We calculate the minimum direct gap and effective electron mass of 9 crystals of space group Fmm2 with PBEsol, using VASP, and collect the results below. The mean atomic mass does not come from the calculations. It follows directly from the formula.

| crystal | minimum direct gap (eV) | mean atomic mass (u) | electron mass (mₑ) |
|---|---|---|---|
| Si3CO8 | 5.5 | 18.7 | 0.6 |
| Zr2HfSnSe2O6 | 1.6 | 61.1 | 0.4 |
| Hf3SnO8 | 3.8 | 65.2 | 0.7 |
| Cs2Al2Br3Cl3 | 1.9 | 66.6 | 0.3 |
| Al2Ga2SbAs3 | 0.7 | 67.5 | 0.1 |
| Sc2Ag2TeSe3 | 1.2 | 83.8 | 1.0 |
| Cs2In2Br3Cl3 | 1.5 | 84.2 | 0.3 |
| Cs2Zr2Au2PN3 | 0.7 | 91.5 | 0.3 |
| NbTl3Se2S2 | 1.5 | 116.0 | 0.7 |

Splitting the table, the 3 crystals that contain oxygen give a mean minimum direct gap of 3.6 eV, the remaining ones 1.2 eV. In general, where the mean atomic mass is higher, the minimum direct gap is smaller. Compare NbTl3Se2S2 and Al2Ga2SbAs3. The mean atomic mass of NbTl3Se2S2 is higher, 116.0 u against 67.5 u, yet its minimum direct gap of 1.5 eV is larger than the 0.7 eV of Al2Ga2SbAs3.

Calculations of this kind do not show whether all of these crystals can be made, and some of them exist only on paper.